Calculated ionisation energy, electron affinity and band gap of films with (010) faces

For 12 films with (010) faces, the table reports the ionisation energy, electron affinity and band gap as calculated with PBEsol in GPAW. A separate method, PBE, supplies the relaxed crystal structures used here.

| crystal | crystal structure | film | ionisation energy (eV) | electron affinity (eV) | band gap (eV) |
|---|---|---|---|---|---|
| TiGeO4(010) | Cmmm | 16.3 Å | 7.7 | 6.8 | 0.884 |
| GeSnO4(010) | P2_1/c | 9.9 Å | 7.6 | 6.6 | 0.951 |
| Al2AsP(010) | Cm | 17.9 Å | 5.5 | 4.5 | 0.980 |
| SnS(010) | Pnma | 8.1 Å | 5.1 | 4.1 | 1.012 |
| AlGaInAs3(010) | Imm2 | 8.3 Å | 5.0 | 4.0 | 1.020 |
| Zr2WO6(010) | – | 8 Å, W at the surface | 5.6 | 4.3 | 1.326 |
| Zn3Te2S(010) | Cm | 12.6 Å | 5.3 | 3.9 | 1.373 |
| Ge2N2O(010) | Cmc2_1 | 5.8 Å | 6.3 | 4.8 | 1.500 |
| ZnGeN2(010) | Pna2_1 | 9.7 Å | 6.1 | 4.5 | 1.519 |
| SiGeO4(010) | P2_1/c | 6.6 Å | 8.3 | 5.6 | 2.706 |
| HfSnO4(010) | P2_1/m | 3.5 Å | 7.8 | 5.1 | 2.776 |
| ZrHfO4(010) | Pmmn | 7.2 Å | 6.0 | 2.5 | 3.518 |

Of all entries, TiGeO4(010) has the largest electron affinity (6.8 eV) and ZrHfO4(010) the smallest electron affinity (2.5 eV). As a rule, the ionisation energy is higher where the electron affinity is larger, with some exceptions. One exception involves SnS(010) and ZrHfO4(010). The electron affinity of SnS(010) (4.1 eV) exceeds that of ZrHfO4(010) (2.5 eV), while its ionisation energy (5.1 eV) is lower than that of ZrHfO4(010) (6.0 eV). The tendency fails for TiGeO4(010) and SiGeO4(010) too. Here TiGeO4(010) has the larger electron affinity, 6.8 eV against 5.6 eV, but its ionisation energy (7.7 eV) is lower than that of SiGeO4(010) (8.3 eV). Averaged over the 5 crystals that contain germanium, the electron affinity is 5.7 eV. The remaining crystals average 4.1 eV.